## Effective hole mass, effective electron mass, electron affinity and ionisation energy for a set of sheets that contain sulfur

Each of the 6 sheets that contain sulfur below was calculated with LDA in GPAW, and the table gives the resulting effective hole mass, effective electron mass, electron affinity and ionisation energy. All structures used here come from an earlier relaxation with rev-vdW-DF2.

| crystal | form | hole mass (mₑ) | electron mass (mₑ) | electron affinity (eV) | ionisation energy (eV) |
|---|---|---|---|---|---|
| GeS | single layer | 0.32 | 0.257 | 3.65 | 5.2 |
| GeSnSeS | single layer | 0.34 | 0.519 | 4.08 | 5.0 |
| Ge4TeSeS2 | single layer | 0.41 | 0.212 | 3.64 | 4.8 |
| MoS2 | 3 layers | 0.89 | 0.669 | 4.58 | 5.6 |
| Sc2Ge2S5 | single layer | 1.39 | 0.247 | 5.30 | 6.3 |
| Sn2SbS2I3 | single layer | 2.80 | 0.311 | 4.37 | 5.5 |

In most cases a crystal whose electron affinity is larger than another's also has an ionisation energy that is higher. Compare GeSnSeS and GeS: the electron affinity is 4.08 eV for GeSnSeS and 3.65 eV for GeS, while the ionisation energy is 5.0 eV and 5.2 eV. So here the larger electron affinity goes with the lower ionisation energy.